This log entry collects the volumes per atom of 10 crystals that contain niobium, calculated at the MACE-MPA-0 level in MACE. The column for mean atomic mass is fixed by each formula and was not calculated.

```
crystal     structure  volume per atom (Å³)  mean atomic mass (u)
NbCrN2          P-6m2                  9.85                  43.2
Nb3MoN4         Pm-3m                 10.96                  53.8
AgNbO3         P4/mbm                 12.73                  49.8
Hf3NbO8          C222                 14.05                  63.0
ScNbSn2O6        Amm2                 14.83                  47.1
NbGa3          I4/mmm                 15.77                  75.5
NbW5             Cmmm                 16.35                 168.7
ZrHf2NbSi4       Pmmm                 17.40                  81.7
Nb3Zn            Pmm2                 17.40                  86.0
Nb3Pb           Pm-3n                 19.35                 121.5
```

As a rule, though with exceptions, the volume per atom is larger in crystals whose mean atomic mass is higher. Compared with ScNbSn2O6, Nb3MoN4 has a higher mean atomic mass, 53.8 u against 47.1 u, and nevertheless a smaller volume per atom, 10.96 Å³ against 14.83 Å³.